**Results for crystals that contain zinc: mean nearest-neighbour distance, band gap and density**

The table lists 10 crystals that contain zinc with their mean nearest-neighbour distance, band gap and density. We calculated these values with r2SCAN, using the unnamed plane-wave code. Unlike the other columns, the mean atomic mass comes from the formula.

| crystal | mean nearest-neighbour distance (Å) | mean atomic mass (u) | band gap (eV) | density (g/cm³) |
|---|---|---|---|---|
| Zn3Pt (P-6m2) | 2.6488 | 97.81 | 0.00 | 11.212 |
| Zn3CdO4 (Pm) | 1.9875 | 46.57 | 0.77 | 6.037 |
| SrZnF4 (Cmc2_1) | 2.0731 | 38.17 | 5.14 | 4.638 |
| ZnPbS2 (P-4m2) | 2.4887 | 84.17 | 0.90 | 5.289 |
| Zn3CdHg2O6 (Cm) | 2.0528 | 67.14 | 0.69 | 8.689 |
| ZnAlCu12Bi2 (P-6m2) | 2.5617 | 79.55 | 0.00 | 9.496 |
| ZnAg2SiSe4 (I-4) | 2.4038 | 78.14 | 1.40 | 5.378 |
| MnZn6O8 (Fm-3m) | 2.0218 | 38.35 | 2.05 | 6.263 |
| ZnInAsSe (R3m) | 2.4969 | 83.52 | 0.61 | 5.369 |
| Zn4Cd8Te4Se3S5 (P1) | 2.5183 | 86.18 | 1.16 | 5.270 |

The mean nearest-neighbour distance spans from 1.9875 Å for Zn3CdO4 to 2.6488 Å for Zn3Pt. A larger mean nearest-neighbour distance usually goes with a higher mean atomic mass in this set. Compare SrZnF4 with Zn3CdO4. The mean nearest-neighbour distance is larger for SrZnF4 (2.0731 Å against 1.9875 Å). The mean atomic mass is lower for SrZnF4 (38.17 u against 46.57 u). SrZnF4 and Zn3CdHg2O6 have nearly the same mean nearest-neighbour distance, at 2.0731 Å and 2.0528 Å. Their mean atomic masses differ clearly, at 38.17 u and 67.14 u.